This table covers 10 films with (110) faces and gives electron affinity and minimum direct gap for each. The values come from LDA calculations run in SIESTA 5.4.2. All crystal structures had been relaxed with r2SCAN before these calculations.

```
crystal,crystal structure,film,electron affinity (eV),minimum direct gap (eV)
SnSiO4(110),C222_1,10.2 Å,6.1,2.66
Ge2N2O(110),Cmc2_1,9.8 Å,4.7,2.19
BN(110),zinc blende,7.6 Å,4.6,2.90
ZrTiO4(110),C2/m,7.4 Å,4.1,3.31
Pb2TeSe(110),P4mm,6.3 Å,3.8,1.05
Mg2SeS(110),P4/mmm,10.6 Å,3.3,2.30
NaLiSiH6(110),F-43m,5.0 Å,2.9,2.13
NbN(110),I4_1md,17.5 Å,2.7,0.30
CaBrCl(110),P2/m,14.2 Å,2.6,4.33
Sr2SeS(110),P4/mmm,12.4 Å,1.9,2.47
```

CaBrCl(110) has the largest minimum direct gap in the table, 4.33 eV. NbN(110) has the smallest minimum direct gap, 0.30 eV. Minimum direct gap and electron affinity show no clear relation in this table.